Listed here are 11 crystals of three elements with their minimum direct gap, effective hole mass and effective electron mass. The values were calculated with r2SCAN, using VASP 6.6.1. All structures used here had first been relaxed with PBEsol.

```
crystal           minimum direct gap (eV)  hole mass (mₑ)  electron mass (mₑ)
NaO3F (P2_13)                       3.315             5.9                 4.6
Ca2ZnN2 (I4/mmm)                    1.359             0.8                 1.2
Li3AsO4 (I4/mmm)                    2.566             1.4                 1.0
Al2CdS4 (spinel)                    3.022             0.7                 0.4
Cs2IF (P4/mbm)                      3.800             0.8                 0.4
Si3Ge3N8 (R-3m)                     3.332             0.8                 0.4
Al6As5P (P3m1)                      2.526             0.3                 0.3
Mg3ZnSe4 (R-3m)                     1.832             0.6                 0.3
Ga3BP4 (R3m)                        0.998             0.2                 0.2
Zn5Se2S3 (Cm)                       2.161             0.4                 0.2
In3BN4 (P3m1)                       0.440             0.2                 0.1
```

As a rule, though not without exceptions, the crystals whose minimum direct gap is larger also have the larger effective hole mass. One exception is Al6As5P: its minimum direct gap of 2.526 eV is larger than the 1.359 eV of Ca2ZnN2, but its effective hole mass, 0.3 mₑ, is smaller than that of Ca2ZnN2, 0.8 mₑ. In this table the largest minimum direct gap belongs to Cs2IF (3.800 eV) and the smallest to In3BN4 (0.440 eV). Close agreement in minimum direct gap between NaO3F and Si3Ge3N8 (3.315 eV against 3.332 eV) is not matched in effective hole mass, where the values are 5.9 mₑ and 0.8 mₑ.